### A table of crystals of three elements with their median optical transition energy, refractive index at 193 nm and minimum direct gap

The table lists 18 crystals of three elements with their median optical transition energy, refractive index at 193 nm and minimum direct gap, calculated with PBEsol in GPAW 26.7.0.

| crystal | structure | median optical transition energy (eV) | refractive index at 193 nm | minimum direct gap (eV) |
|---|---|---|---|---|
| CaWSe4 | I4_1/a | 2.834 | 1.63 | 0.36 |
| AlAgSe2 | I-42d | 4.847 | 2.00 | 1.06 |
| TiSnBr6 | Fm-3m | 2.628 | 1.40 | 1.26 |
| Bi2TeO6 | Cmce | 6.444 | 2.59 | 1.33 |
| ScCuS2 | I-42d | 3.544 | 1.84 | 1.34 |
| CuBSe2 | I-42d | 4.460 | 2.57 | 1.36 |
| Ge2PN3 | P2_1 | 4.101 | 2.06 | 1.36 |
| Ta2MoO8 | Cmm2 | 5.083 | 1.54 | 1.57 |
| YCuS2 | P-4m2 | 4.142 | 1.98 | 1.61 |
| LaYO3 | cubic perovskite | 5.841 | 1.61 | 2.06 |
| TiGeO3 | cubic perovskite | 4.487 | 1.39 | 2.07 |
| NbTlF8 | Amm2 | 7.687 | 1.84 | 2.34 |
| Ta2ZnO6 | P4_2/mnm | 6.576 | 1.64 | 2.82 |
| Mg3ZnS4 | P-43m | 6.569 | 2.13 | 2.86 |
| KHS | Pmc2_1 | 7.924 | 1.81 | 3.00 |
| ZnSiN2 | Pna2_1 | 8.457 | 2.89 | 3.63 |
| SiC2N4 | Pn-3m | 5.935 | 1.16 | 4.23 |
| LuYO3 | Pnma | 8.350 | 2.68 | 4.25 |

Crystals with a larger minimum direct gap mostly have a higher median optical transition energy as well. YCuS2 and Bi2TeO6 go against this tendency: YCuS2 has the larger minimum direct gap (1.61 eV against 1.33 eV), yet its median optical transition energy, 4.142 eV, is lower than that of Bi2TeO6, 6.444 eV. Of the crystals listed, 3 contain zinc. Their mean median optical transition energy is 7.201 eV, compared with 5.220 eV for the others.